## Data set on crystals that contain tantalum, with longitudinal speed of sound and maximum zone-centre phonon frequency without LO shift

Listed are 10 crystals that contain tantalum with their longitudinal speed of sound and maximum zone-centre phonon frequency without LO shift, as calculated in the unnamed code with r2SCAN. The mean atomic mass needed no calculation beyond the formula.

\begin{tabular}{lrrrr}
\hline
crystal & structure & longitudinal speed of sound (km/s) & mean atomic mass (u) & max. phonon at Γ, no LO shift (cm⁻¹) \\
\hline
Li2TaNbO6 & R-3 & 7.01 & 38.37 & 900.5 \\
Ta2NbCN2 & Amm2 & 6.78 & 82.47 & 763.3 \\
TaWC & P3m1 & 5.77 & 125.60 & 661.2 \\
Ta2VN3 & P-6m2 & 7.42 & 75.81 & 649.8 \\
Hf2TaC2N & P3m1 & 6.25 & 95.99 & 622.1 \\
Ta3NbC4 & I4/mmm & 7.10 & 85.47 & 619.4 \\
TaNbSi & P3m1 & 4.81 & 100.65 & 428.5 \\
TaV2 & cubic Laves & 4.82 & 94.28 & 357.2 \\
TiTaAlRu & P4mm & 5.11 & 89.22 & 292.7 \\
TaCo2Rh & P4/mmm & 6.03 & 100.43 & 264.7 \\
\hline
\end{tabular}

The longitudinal speed of sound ranged from 4.81 km/s for TaNbSi to 7.42 km/s for Ta2VN3. On the whole, a higher mean atomic mass went with a lower longitudinal speed of sound in this table. TaWC and TaV2 did not fit the tendency. TaWC had the higher mean atomic mass, 125.60 u against 94.28 u, and still the higher longitudinal speed of sound, 5.77 km/s against 4.82 km/s. The tendency also failed for Hf2TaC2N compared with TiTaAlRu: the mean atomic mass was 95.99 u for Hf2TaC2N and 89.22 u for TiTaAlRu, so Hf2TaC2N had the higher mean atomic mass, but the longitudinal speed of sound of Hf2TaC2N (6.25 km/s) was higher than that of TiTaAlRu (5.11 km/s). Although TaNbSi and TaCo2Rh were close in mean atomic mass (100.65 u, 100.43 u), their longitudinal speed of sound was not: 4.81 km/s for TaNbSi, 6.03 km/s for TaCo2Rh. Of the crystals listed, 3 contain nitrogen. Their mean longitudinal speed of sound was 6.82 km/s, that of the others 5.81 km/s.